Using MACE with MACE-MPA-0+D3(BJ), we computed the mean nearest-neighbour distance and energy above the bulk of 13 single layers. The table summarizes the results.

```
crystal,mean nearest-neighbour distance (Å),energy above the bulk (J/m²)
ZnAl2S4,2.2714,0.621
SiGeP2,2.2972,0.540
WMo3Se4S4,2.4464,0.520
WMo2Se6,2.5342,0.488
InBi4SbTe9,3.0326,0.486
Bi3SbTe4Se2,2.9881,0.451
ScVAs2Br2,2.5401,0.390
Bi2Sb2Te3S3,2.8341,0.385
V2O5,1.7239,0.370
HfSn2Se6,2.7034,0.368
GeSnBi4Se8,2.8322,0.361
Ti2BrN2Cl,2.1802,0.321
AlSe,2.4506,0.277
```

Of all entries, ZnAl2S4 has the highest energy above the bulk, at 0.621 J/m², and AlSe the lowest, at 0.277 J/m². No clear link between mean nearest-neighbour distance and energy above the bulk appears in these data. Mean energy above the bulk: 0.509 J/m² for the 3 crystals that contain sulfur, 0.405 J/m² for the others.